Here we have 11 crystals that contain oxygen, and the table gives their effective electron mass, density and band gap as we calculate them with PBE in the unnamed code. We work out the mean atomic mass from the formula, so it isn't a result of the calculations.

```
crystal	electron mass (mₑ)	density (g/cm³)	mean atomic mass (u)	band gap (eV)
La2Hf2O7 (Fd-3m)	2.4	7.81	67.89	4.2
ZrTiPb2O6 (R3m)	1.5	7.78	64.95	2.7
ZrHf3O8 (P-1)	0.9	9.13	62.89	4.4
Rb3KHg2O4 (Amm2)	0.7	5.04	76.07	2.1
InHO (Fddd)	0.5	5.92	43.94	2.0
Si2N2O (Imm2)	0.5	2.71	20.04	4.7
ScInSiGeO7 (P1)	0.4	4.46	33.86	3.2
Sr2ZrSnO6 (P4/mbm)	0.4	5.73	48.12	2.7
Li2GaInO4 (P-6m2)	0.3	4.35	32.80	2.0
Ba4ZrTiSn2O12 (I4/mmm)	0.3	6.51	55.89	1.9
MgGe2O5 (Cmcm)	0.3	4.69	31.20	2.2
```

- Density and mean atomic mass tend to move together here: a higher density usually comes with a higher mean atomic mass.
- Take ZrHf3O8 and Rb3KHg2O4. The density of ZrHf3O8 is higher, 9.13 g/cm³ against 5.04 g/cm³, but its mean atomic mass, 62.89 u, is lower than that of Rb3KHg2O4, 76.07 u.
- Why is Rb3KHg2O4 less dense than ZrHf3O8 when its atoms are heavier? It comes down to room. The volume per atom of Rb3KHg2O4 is 25.06 Å³, while that of ZrHf3O8 is 11.44 Å³, and density is mass over volume per atom.
- Averaging the density over the 4 crystals that contain zirconium gives 7.29 g/cm³. Over the remaining crystals it gives 5.00 g/cm³.

Volumes from PBE are usually slightly larger than the measured ones, so the densities end up slightly low.